For 10 films with (010) faces, the minimum direct gap and ionisation energy were computed with HSE06@PBE, using GPAW. The results are given in the table. Before these calculations, the structures were relaxed with a different method, PBE.

| crystal | crystal structure | film | minimum direct gap (eV) | ionisation energy (eV) |
|---|---|---|---|---|
| Si7Ge(010) | Cmm2 | 9.5 Å, H-capped | 1.6 | 4.89 |
| MgSiAs2(010) | Pna2_1 | 8.4 Å | 2.1 | 5.75 |
| BaCl2(010) | Pnma | 9.4 Å | 6.4 | 7.86 |
| Al2GaAs2P(010) | Imm2 | 18.0 Å | 2.3 | 5.67 |
| AlGa3AsP3(010) | Cm | 7.9 Å | 2.4 | 5.79 |
| AlGa5As6(010) | Cm | 6.1 Å | 1.2 | 5.48 |
| Ge2SnTe2S(010) | Cm | 4.2 Å | 1.6 | 5.19 |
| SiGe5(010) | Imm2 | 18.2 Å, H-capped | 1.4 | 4.66 |
| Al4SbAs3(010) | Cm | 8.3 Å | 2.0 | 5.57 |
| Ta2O5(010) | Cmmm | 6.6 Å | 4.7 | 6.85 |

Of all the crystals listed, BaCl2(010) has the largest minimum direct gap, at 6.4 eV. The smallest value belongs to AlGa5As6(010), at 1.2 eV. The minimum direct gap and the ionisation energy tend to go together in this table: a larger minimum direct gap usually comes with a higher ionisation energy.

Compare Si7Ge(010) with AlGa5As6(010). Although Si7Ge(010) has the larger minimum direct gap (1.6 eV versus 1.2 eV), its ionisation energy of 4.89 eV is lower than the 5.48 eV of AlGa5As6(010). Averaged over the 3 crystals that contain germanium, the minimum direct gap is 1.5 eV. For the remaining crystals the mean is 3.0 eV.